Listed below are the mean nearest-neighbour distance, heat capacity at 300 K and elastic constant C44 of 12 crystals that contain osmium. All values are calculated, with PET-OMAD-S as the method and UPET as the program.

```
crystal	structure	mean nearest-neighbour distance (Å)	isobaric heat capacity at 300 K (J/(K·mol of atoms))	C44 (GPa)
OsB2	P6_3/mmc	1.9703	16.33	195.3
Al2Os	I4/mmm	2.6019	21.90	167.1
AlOs	CsCl type	2.5914	22.45	147.1
OsSi	P2_13	2.3775	21.85	138.3
OsSi	CsCl type	2.5412	22.63	122.1
TiOs	CsCl type	2.6507	23.17	112.9
HfOs	CsCl type	2.7922	24.23	100.8
LiOsO3	R3c	1.9292	19.45	99.7
LaOs2Si2	I4/mmm	2.5605	22.64	85.4
OsTe2	Pa-3	2.6538	23.95	72.9
ZrOs2	P6_3/mmc	2.6965	24.22	63.1
ScOs2	P6_3/mmc	2.6799	23.97	59.2
```

Among all entries, the heat capacity at 300 K is highest for HfOs, with 24.23 J/(K·mol of atoms), and lowest for OsB2, with 16.33 J/(K·mol of atoms). Crystals with a larger mean nearest-neighbour distance tend to have a higher heat capacity at 300 K as well, although the relation is not strict. The comparison of Al2Os with OsSi (CsCl type) runs against this tendency. Although the mean nearest-neighbour distance of Al2Os is larger, at 2.6019 Å compared with 2.5412 Å, its heat capacity at 300 K of 21.90 J/(K·mol of atoms) is lower than the 22.63 J/(K·mol of atoms) of OsSi (CsCl type).